For 6 crystals of three elements, volume per atom and net spin moment per atom were calculated with vdW-DF-cx, using SIESTA 5.4.2. The results are collected below. Mean atomic masses are taken from the formulas, not from the calculations.

| crystal | structure | mean atomic mass (u) | volume per atom (Å³) | net moment per atom (μB) |
|---|---|---|---|---|
| MnCdS2 | Cm | 57.9 | 23.233 | 1.250 |
| TiIn3O6 | R3 | 48.8 | 12.570 | 0.000 |
| CoNiSi | half-Heusler | 48.6 | 12.574 | 0.391 |
| AlCoNi | P3m1 | 48.2 | 11.565 | 0.000 |
| InCuF4 | R-3m | 42.4 | 12.551 | 0.025 |
| TiAl3O6 | R3 | 22.5 | 9.203 | 0.100 |

- For most crystals, the larger the volume per atom, the higher the mean atomic mass.
- Compare CoNiSi and TiIn3O6. With 12.574 Å³, the volume per atom of CoNiSi is larger than the 12.570 Å³ of TiIn3O6, yet its mean atomic mass, 48.6 u, is lower than 48.8 u.
- The largest volume per atom belongs to MnCdS2 with 23.233 Å³, the smallest volume per atom to TiAl3O6 with 9.203 Å³.